## Mean nearest-neighbour distance and bulk modulus in a set of crystals that contain zinc

The mean nearest-neighbour distance and bulk modulus tabulated here were calculated for 10 crystals that contain zinc. The calculations used LDA and were run in the unnamed code.

```
crystal             mean nearest-neighbour distance (Å)  bulk modulus (GPa)
Zn2Cd2Te3Se (R3m)                                 2.603                50.9
Zn3CdTe4 (P-43m)                                  2.626                52.8
Zn2Cd4Te4SeS (C2)                                 2.570                53.9
ZnCd3Te2Se2 (Cmm2)                                2.553                53.9
Mg4ZnCdSe6 (P3m1)                                 2.514                54.2
ZnCd3TeSe3 (R3m)                                  2.519                57.3
Zn2Cd2TeSe3 (R3m)                                 2.505                57.4
Zn6TeSe3S2 (P3m1)                                 2.369                71.4
Mn3ZnS4 (Pm-3m)                                   2.435                93.6
Zn6SnO8 (Fm-3m)                                   2.085               168.5
```

At 168.5 GPa, the bulk modulus of Zn6SnO8 exceeds that of every other entry, and at 50.9 GPa, the bulk modulus of Zn2Cd2Te3Se is below all the rest. The mean nearest-neighbour distance and the bulk modulus broadly move in opposite directions: entries whose mean nearest-neighbour distance is larger mostly have a bulk modulus that is lower. Zn3CdTe4 and Zn2Cd2Te3Se illustrate an exception: the mean nearest-neighbour distance of Zn3CdTe4 (2.626 Å) is larger than that of Zn2Cd2Te3Se (2.603 Å), but the bulk modulus of Zn3CdTe4 (52.8 GPa) is higher than that of Zn2Cd2Te3Se (50.9 GPa).